Below are calculated values of effective electron mass, minimum direct gap and volume per atom for 9 crystals of space group Cm. The calculations used PBEsol in VASP. The mean atomic mass is given for reference. It follows from the formula alone.

| crystal | mean atomic mass (u) | electron mass (mₑ) | minimum direct gap (eV) | volume per atom (Å³) |
|---|---|---|---|---|
| ZnSiO3 | 28 | 0.30 | 1.03 | 9.9 |
| AlB3P2N2 | 19 | 0.46 | 0.68 | 10.0 |
| Y3AlSi6N8O6 | 28 | 0.51 | 2.82 | 11.4 |
| ScAlGaN3 | 31 | 0.27 | 2.92 | 12.0 |
| MgSiGeSnN4 | 37 | 0.58 | 1.57 | 12.6 |
| Zn2SnO3 | 50 | 0.42 | 1.30 | 14.6 |
| MgHg7O8 | 97 | 0.59 | 0.42 | 16.2 |
| Ti4SN4O | 30 | 1.02 | 2.08 | 16.6 |
| Mg10TeSe8S | 52 | 0.19 | 1.80 | 26.4 |

Where the volume per atom is larger, the mean atomic mass is mostly higher too. Ti4SN4O has a larger volume per atom than MgSiGeSnN4, at 16.6 Å³ against 12.6 Å³. Yet its mean atomic mass is lower, at 30 u against 37 u. Split the table into the 3 crystals that contain magnesium and the rest. The mean volume per atom is 18.4 Å³ for the first group and 12.4 Å³ for the second.